# Calculated distance to the site's neighbours and change in volume per atom of point defects in crystals that contain vanadium

The table below lists the distance to the site's neighbours and change in volume per atom of 17 point defects in crystals that contain vanadium, as calculated with LDA in VASP.

| crystal | crystal structure | defect | mean distance to neighbours (Å) | change in volume (%) |
|---|---|---|---|---|
| Ta3VSi4 | Pmm2 | 8.33% W | 2.7615 | -0.51 |
| V3Si | P4_2/mmc | 16.7% Ta, +1.5% biaxial strain in the (001) plane | 2.7481 | 3.72 |
| VPt3 | I4/mmm | 16.7% Au | 2.7442 | 1.65 |
| V3Ge | Pm-3n | 16.7% Mo | 2.7316 | 2.56 |
| TiVSi2 | Pmmm | 25% W | 2.7077 | 1.99 |
| V3Ir | Pm-3n | Mn-doped, cell of 32 atoms | 2.5739 | -0.94 |
| VNi2 | Immm | 10% Pt | 2.5462 | 3.41 |
| TiVO4 | Pmn2_1 | 6.25% Cl | 2.3299 | 4.94 |
| TaNbVN3 | P3m1 | Na-doped, cell of 24 atoms | 2.2525 | -0.22 |
| VC | rock salt | P-doped, cell of 32 atoms | 2.2483 | 3.44 |
| Sc2VN3 | P-3m1 | Cd-doped, cell of 24 atoms | 2.2443 | 4.13 |
| Ta2VN3 | P-6 | 8.33% Nb, −2.25% biaxial strain in the (0001) plane | 2.1029 | -0.05 |
| TaV2N3 | P-6m2 | 16.7% O | 2.0943 | 0.61 |
| VMnO4 | Cmmm | Sn-doped, cell of 24 atoms | 2.0279 | 3.87 |
| TaNb2VO10 | Pm | 10% N | 1.9830 | 0.50 |
| VO2 | P4_2/mnm | Nb-doped, cell of 24 atoms | 1.9712 | 2.73 |
| V3Bi3N8 | Pm | Si-doped, cell of 28 atoms | 1.6866 | -0.35 |

No clear relation between the change in volume per atom and the distance to the site's neighbours is seen in this table. For the 5 crystals that contain tantalum, the mean change in volume per atom is 0.07 %. For the remaining crystals it is 2.60 %.